**Computed formation energy and minimum direct gap of crystals that contain yttrium**

We calculated the formation energy and minimum direct gap of 10 crystals that contain yttrium. The method was vdW-DF-C09, and the program was SIESTA. The results fill the table below. Unlike the other values, the mean atomic mass is fixed by the formula alone.

```
crystal           structure  mean atomic mass (u)  formation energy (eV/atom)  minimum direct gap (eV)
YH2F                 P4/mmm                 27.48                       −1.65                      2.5
LaYO3                P2_1/m                 55.16                       −3.75                      4.1
YBi2SbS6                 Cm                 82.10                       −0.97                      1.0
YIn2N3                 Immm                 60.09                       −0.80                      0.5
YSc2Al2N5              I4mm                 30.28                       −1.88                      0.4
YGaO3      cubic perovskite                 41.33                       −2.82                      3.4
YGa5N6                   Cm                 43.46                       −0.91                      1.7
YSc2In2N5              I4mm                 47.85                       −1.42                      0.6
YIO                  P4/nmm                 77.27                       −3.17                      3.6
CsYSe2                 R-3m                 94.94                       −1.96                      2.5
```

Sort the crystals by formation energy, and the minimum direct gap mostly falls as you go. The tendency does not hold for YGa5N6 and YSc2Al2N5. With −0.91 eV/atom against −1.88 eV/atom, YGa5N6 has the higher formation energy, but with 1.7 eV against 0.4 eV, its minimum direct gap is larger.

Split the table in two. The 3 crystals that contain oxygen average 3.7 eV in minimum direct gap, the rest 1.3 eV. At the top for minimum direct gap stands LaYO3, with 4.1 eV. At the bottom stands YSc2Al2N5, with 0.4 eV.